# Minimum direct gap and mean nearest-neighbour distance of crystals that contain silver

This table holds calculated values of the minimum direct gap and mean nearest-neighbour distance for 9 crystals that contain silver. The calculations were done in the unnamed code at the r2SCAN+SOC level.

```
crystal     structure  minimum direct gap (eV)  mean nearest-neighbour distance (Å)
BaAgP        P6_3/mmc                    0.777                               2.8747
TlAgS            Pnma                    0.610                               2.7107
AlAgTe2         I-42d                    1.528                               2.6762
ScAgSe2         I-42d                    2.220                               2.5945
TlAgTe           Pnma                    0.726                               2.9910
TlAgSe           Pnma                    0.815                               2.8538
Mg2GaAgTe4      I-42m                    1.528                               2.6997
AgCSN             R3m                    2.968                               1.5441
VAg3Te4         P-43m                    0.836                               2.6555
```

There is a general tendency for the mean nearest-neighbour distance to be smaller in crystals whose minimum direct gap is larger. Compare BaAgP with TlAgS. Although the minimum direct gap of BaAgP (0.777 eV) is larger than that of TlAgS (0.610 eV), the mean nearest-neighbour distance of BaAgP (2.8747 Å) is larger than that of TlAgS (2.7107 Å). For TlAgS 0.610 eV, TlAgSe 0.815 eV, TlAgTe 0.726 eV, which differ only in one element from the same group, there is no consistent rise or fall in the minimum direct gap. For the minimum direct gap, the two extremes are AgCSN, at 2.968 eV, and TlAgS, at 0.610 eV.